Crystals of three elements: Fermi velocity and mean nearest-neighbour distance

The table lists Fermi velocity and mean nearest-neighbour distance for 13 crystals of three elements, calculated with r2SCAN in the unnamed plane-wave code.

```
crystal	structure	mean Fermi velocity (×10⁵ m/s)	mean nearest-neighbour distance (Å)
VWN2	P3m1	2.6	1.8871
TaMoC2	R3m	3.9	2.0368
TaMoN	R3m	3.7	2.1545
V2GeC	C2/m	3.3	2.1599
ZrMoN2	P-3m1	3.4	2.2236
Ta2BP	R-3m	4.7	2.3517
TiNi2B	Heusler	2.7	2.3787
TiWSi	P3m1	2.3	2.5539
Fe2CoSn	F-43m	3.2	2.5860
NiSnSb	half-Heusler	7.2	2.7312
Au2PdSn	P-6m2	7.5	2.7509
MgCuBi	half-Heusler	7.4	2.7534
AgHgI2	P3m1	1.9	2.8986
```

Fermi velocity ranges from 1.9 ×10⁵ m/s for AgHgI2 to 7.5 ×10⁵ m/s for Au2PdSn. The values of mean nearest-neighbour distance and Fermi velocity in the table are not related in a clear way. For the subset of 3 crystals that contain tin, the average Fermi velocity is 6.0 ×10⁵ m/s. The complementary subset averages 3.6 ×10⁵ m/s.